# Calculated mean nearest-neighbour distance, density and formation energy for crystals of space group P6/mmm

The table below gives the mean nearest-neighbour distance, density and formation energy of 11 crystals of space group P6/mmm, calculated with SevenNet-l3i5 in SevenNet.

| crystal | mean nearest-neighbour distance (Å) | density (g/cm³) | formation energy (eV/atom) |
|---|---|---|---|
| BaP2 | 2.75 | 4.55 | -0.6939 |
| BaAsP | 2.89 | 4.85 | -0.6388 |
| BaAs2 | 3.01 | 5.32 | -0.7254 |
| CaCu5 | 2.57 | 6.54 | -0.1210 |
| AgRu3Si2 | 2.54 | 8.16 | -0.0206 |
| Ni3Sn2Sb | 2.65 | 8.27 | -0.1872 |
| CoSn | 2.62 | 8.59 | -0.1369 |
| GdCo5 | 2.51 | 8.98 | -0.1363 |
| LuNi5 | 2.47 | 9.82 | -0.3621 |
| GdRh5 | 2.70 | 10.73 | -0.3092 |
| LuYIr6B4 | 2.37 | 14.92 | -0.6792 |

Of the crystals listed, LuYIr6B4 has the highest density, at 14.92 g/cm³, and BaP2 the lowest density, at 4.55 g/cm³. There is a general tendency for the density to be lower where the mean nearest-neighbour distance is larger, although the pattern is not strict. An exception is GdRh5 compared with AgRu3Si2: although the mean nearest-neighbour distance of GdRh5 is larger (2.70 Å against 2.54 Å), its density is higher (10.73 g/cm³ against 8.16 g/cm³). The comparison of BaAs2 with BaP2 gives a further counter-example. The mean nearest-neighbour distance of BaAs2 is larger (3.01 Å versus 2.75 Å), yet its density is higher, at 5.32 g/cm³ as opposed to 4.55 g/cm³. Averaged over the 3 crystals that contain barium, the density is 4.91 g/cm³. For the remaining crystals the average is 9.50 g/cm³.